**Sheets that contain tellurium: calculated band gap and effective hole mass**

Listed are 6 sheets that contain tellurium with their band gap and effective hole mass, as calculated by r2SCAN+D3(BJ) in VASP. Structures relaxed previously with PBE+D3(BJ) were used for these calculations.

| crystal | form | band gap (eV) | hole mass (mₑ) |
|---|---|---|---|
| AlGaIn2Te2Se2 | single layer | 1.6 | 0.250 |
| InTe | 2 layers | 1.3 | 1.319 |
| Bi2Sb4Te3Se6 | single layer | 1.1 | 1.073 |
| As2Te3 | single layer | 0.8 | 0.309 |
| Bi2Te3 | 3 layers | 0.7 | 0.196 |
| BiTeCl | 3 layers | 0.5 | 1.573 |

Within this set, the band gap cannot be inferred from the effective hole mass, as no clear relation between them is seen.